### Crystals that contain molybdenum: density and net spin moment per atom

This table covers 14 crystals that contain molybdenum and gives density and net spin moment per atom for each. The values come from PBE calculations run in the unnamed plane-wave code.

| crystal | density (g/cm³) | net moment per atom (μB) |
|---|---|---|
| Co3Mo (P6_3/mmc) | 9.8 | 0.231 |
| La2MoN2O2 (P-6m2) | 6.7 | 0.162 |
| Rb2MoCl6 (Fm-3m) | 2.9 | 0.222 |
| ZrCrMoN3 (P3m1) | 7.5 | 0.000 |
| Li2MoF6 (P4_2/mnm) | 3.5 | 0.222 |
| Sr2NiMoO6 (I4/m) | 5.7 | 0.200 |
| FeMoSbP (Pm) | 8.0 | 0.257 |
| MnMoO4 (P2/c) | 5.2 | 0.833 |
| FeNi2Mo2 (C2/m) | 9.5 | 0.398 |
| Al2Fe3Mo3C2 (P-4m2) | 7.0 | 0.507 |
| MnMoB4 (Pmmm) | 6.5 | 0.000 |
| MoTe2 (Pa-3) | 7.5 | 0.671 |
| Ru3Mo (Fm-3m) | 11.3 | 0.559 |
| MoO2 (rutile) | 6.1 | 0.665 |

Here the density of a crystal does not help to predict its net spin moment per atom.